Listed below are band gap and mean nearest-neighbour distance of 14 crystals that contain cadmium. Every value was calculated with r2SCAN using VASP.

| crystal | band gap (eV) | mean nearest-neighbour distance (Å) |
|---|---|---|
| TaCd3 (Cu3Au type) | 0.0 | 3.015 |
| Cd3SnTe2Se2 (C2/m) | 0.0 | 2.893 |
| SrCdHg2 (Heusler) | 0.0 | 3.244 |
| Zn2CdSb2 (P-3m1) | 0.0 | 2.796 |
| Na2CdPb (F-43m) | 0.0 | 3.190 |
| Cd7Si (P4/mmm) | 0.0 | 3.087 |
| CdS (rock salt) | 0.7 | 2.732 |
| Cd6TeS5 (Cm) | 0.9 | 2.570 |
| Cd2P3I (C2/c) | 1.4 | 2.470 |
| MgZnCd2Te4 (P3m1) | 1.5 | 2.755 |
| MgCdO2 (R-3m) | 2.0 | 2.192 |
| Mg3ZnCd2Se3S3 (Cm) | 2.3 | 2.459 |
| CdSeO4 (Pmn2_1) | 2.8 | 1.753 |
| CdAl2O4 (spinel) | 3.4 | 1.965 |

A tendency is clear: where the mean nearest-neighbour distance is larger, the band gap is mostly smaller. Compare MgZnCd2Te4 with Cd6TeS5: MgZnCd2Te4 has the larger mean nearest-neighbour distance, 2.755 Å against 2.570 Å, and still its band gap (1.5 eV) is larger than that of Cd6TeS5 (0.9 eV). The mean nearest-neighbour distance hardly separates Zn2CdSb2 (2.796 Å) from MgZnCd2Te4 (2.755 Å). Their band gap, however, does: 0.0 eV for Zn2CdSb2 and 1.5 eV for MgZnCd2Te4.